### Defect formation energy, outward shift of the neighbours and maximum shift of a host atom of zinc vacancies

Using r2SCAN+D4 in the unnamed code, we computed the defect formation energy, outward shift of the neighbours and maximum shift of a host atom of 7 zinc vacancies. The table summarizes what came out.

| crystal | crystal structure | defect | defect formation energy (eV) | mean outward shift of neighbours (Å) | max. shift of a host atom (Å) |
|---|---|---|---|---|---|
| Zn3Ga2Se6 | R3 | Zn vacancy, cell of 43 atoms | 3.0 | −0.388 | 1.0 |
| Zn3HgS4 | P-4m2 | Zn vacancy (site 1 of 2), +1.2% biaxial strain in the (001) plane, cell of 31 atoms | 4.3 | −0.072 | 0.1 |
| Zn3Cd2SeS4 | R3m | Zn vacancy (next to 4 S), cell of 39 atoms | 4.4 | 0.040 | 0.1 |
| MgZnSiO4 | Imma | Zn vacancy, cell of 27 atoms | 5.5 | 0.084 | 0.1 |
| MgZnO2 | R-3m | Zn vacancy, cell of 31 atoms | 5.5 | 0.105 | 0.1 |
| Mg3ZnO4 | Cmmm | Zn vacancy, cell of 31 atoms | 6.0 | 0.109 | 0.1 |
| ZnO | zinc blende | Zn vacancy, cell of 31 atoms | 6.2 | 0.171 | 0.2 |

The largest outward shift of the neighbours in the table belongs to the Zn vacancy in ZnO, and the smallest outward shift of the neighbours belongs to the Zn vacancy in Zn3Ga2Se6. In most rows, a higher defect formation energy is paired with a larger outward shift of the neighbours. Treat this as a tendency, not a rule. The mean outward shift of the neighbours is 0.117 Å among the 4 crystals that contain oxygen and −0.140 Å among those that do not. The defect energies are for neutral defects, with atoms exchanged against the pure elements.